Set: 7 crystals of two elements. Quantities: degree of spin polarisation near the Fermi level and maximum atomic spin moment. Source: WC calculations in PySCF 2.15.1. Geometry relaxation was done separately, using PBEsol.

| crystal | structure | degree of spin polarisation (%) | max. spin moment of an atom (μB) |
|---|---|---|---|
| CoSi | CsCl type | 60 | 0.63 |
| TiCu | CsCl type | 7 | 1.07 |
| FeB | Pnma | 70 | 1.26 |
| CoCu | WC type | 64 | 1.64 |
| FeCo | R-3m | 59 | 2.55 |
| NdB6 | Pm-3m | 89 | 3.38 |
| GdP | rock salt | 14 | 7.07 |

Top of the range in degree of spin polarisation near the Fermi level: NdB6, 89 %. Bottom: TiCu, 7 %. No clear trend links the degree of spin polarisation near the Fermi level to the maximum atomic spin moment here.